The table lists the maximum atomic spin moments of 17 crystals that contain tellurium, calculated with LDA in VASP. Geometries were taken from a prior relaxation with PBE+D3(BJ). Mean atomic masses were determined from the formulas and are not computed results.

```
crystal      structure  max. spin moment of an atom (μB)  mean atomic mass (u)
HfVPtTe6          P3m1                              1.46                   132
ReMoTe4          P-6m2                              0.00                   132
HfTaVTe6          P3m1                              0.78                   131
Hf3V2Te10        P-3m1                              1.12                   128
ZrHf2VTe8        P-3m1                              1.26                   127
VPtTe4            P2/m                              1.43                   126
VPtTe4            C2/m                              1.26                   126
HfTiVTe6          P3m1                              0.91                   116
ReTeS            P-6m2                              0.00                   115
VInTe3            P3m1                              1.94                   110
Hf3V2Te2Se8       P3m1                              1.20                   102
Re2TeS3           P3m1                              0.19                    99
ReWTeS3           P3m1                              0.00                    99
VWTe2S2           P3m1                              0.57                    92
VAlTe2Se2           Pm                              0.83                    82
V2W2TeS7          P3m1                              0.44                    68
Fe2TeS          P2_1/m                              1.43                    68
```

The mean maximum atomic spin moment is 0.05 μB among the 4 crystals that contain rhenium and 1.13 μB among the remainder. In this set, maximum atomic spin moment and mean atomic mass do not appear to be related in any clear way.

It should be kept in mind that such calculations do not show whether every crystal listed can be made. Some have so far been described only on paper.